Heat capacity at 300 K and Poisson's ratio of crystals that contain aluminium: calculated values

I calculated the heat capacity at 300 K and Poisson's ratio of 9 crystals that contain aluminium with PBEsol, using Quantum ESPRESSO 7.5, and the values are collected below.

```
crystal     structure  isobaric heat capacity at 300 K (J/(K·mol of atoms))  Poisson's ratio
Al3Ag           P-6m2                                                  24.4           0.3301
Al2Pd    antifluorite                                                  23.3           0.3615
Al2NiCu       Heusler                                                  23.3           0.3134
TiTaAl2          Pmmm                                                  23.1           0.2849
NbAl             Cmmm                                                  23.0           0.2928
AlInAs2         P-4m2                                                  23.0           0.2830
LiAlCu2       Heusler                                                  22.6           0.2965
BeAlNi2       Heusler                                                  22.0           0.3592
Al2PN            R-3m                                                  21.7           0.3362
```

Of all entries, Al2Pd shows the highest Poisson's ratio, at 0.3615, while the lowest Poisson's ratio belongs to AlInAs2, at 0.2830. There is no clear pattern connecting the heat capacity at 300 K with the Poisson's ratio in these data.